## Crystals of space group Pm-3 compared by density of states near the Fermi level and lattice parameter a

We calculated the density of states near the Fermi level and lattice parameter a of 18 crystals of space group Pm-3 with PBE in VASP, and the results are listed below.

```
crystal  DOS within 0.2 eV of the Fermi level (states/eV per atom)  a (Å)
Mn6AlIn                                                       1.48   4.64
V6FeNi                                                        0.88   4.66
V6NiCu                                                        1.47   4.69
V6FePd                                                        0.85   4.73
V6FePt                                                        0.75   4.73
V6AlIn                                                        1.67   4.89
V6GaPb                                                        1.61   4.92
NiRhMo6                                                       1.25   4.94
ZnNiW6                                                        0.78   4.96
AlW6Si                                                        0.46   4.97
Ti6ZnNi                                                       1.35   5.00
TiAlMo6                                                       0.72   5.00
Nb6ZnNi                                                       1.45   5.12
Ta6ZnNi                                                       1.41   5.14
Ti6GaPb                                                       1.43   5.19
Nb6SnPb                                                       1.38   5.34
Zr6ZnNi                                                       1.33   5.45
Hf6GaPb                                                       1.04   5.55
```

The lattice parameter a does not follow the density of states near the Fermi level in any obvious way across this set of crystals. On average, the lattice parameter a is 4.71 Å for the 3 crystals that contain iron and 5.05 Å for the rest. No crystal here goes above the lattice parameter a of Hf6GaPb, which is 5.55 Å, or below that of Mn6AlIn, which is 4.64 Å.